# Crystals that contain oxygen: minimum direct gaps

The minimum direct gaps shown for these 13 crystals that contain oxygen come from PBEsol+SOC calculations run in GPAW. The crystal structures were relaxed with r2SCAN beforehand. No calculation is needed for the mean atomic mass, which the formula fixes.

```
crystal                    minimum direct gap (eV)  mean atomic mass (u)
ScAl2GaO6 (P-3m1)                             3.40                    26
KAs4ClO6 (P6/mmm)                             3.32                    39
LiGaO2 (P6_3/mmc)                             3.00                    27
KAs4IO6 (P6/mmm)                              2.80                    47
BaTiO3 (Amm2)                                 2.64                    47
LiNbO3 (cubic perovskite)                     2.34                    30
NaNbO3 (cubic perovskite)                     2.28                    33
GaCuO2 (P6_3/mmc)                             1.60                    41
NaGaO2 (P6_3/mmc)                             1.51                    31
AgNbO3 (cubic perovskite)                     1.39                    50
K3IO (Pm-3m)                                  1.06                    52
K3BrO (Pm-3m)                                 0.90                    43
K3AuO (Pm-3m)                                 0.50                    66
```

As a rule, the mean atomic mass is lower where the minimum direct gap is larger, with some exceptions. KAs4IO6 runs against this: its minimum direct gap is larger than that of NaGaO2 (2.80 eV against 1.51 eV), yet its mean atomic mass is higher (47 u against 31 u). The largest minimum direct gap is found for ScAl2GaO6 and the smallest for K3AuO, with 3.40 eV and 0.50 eV.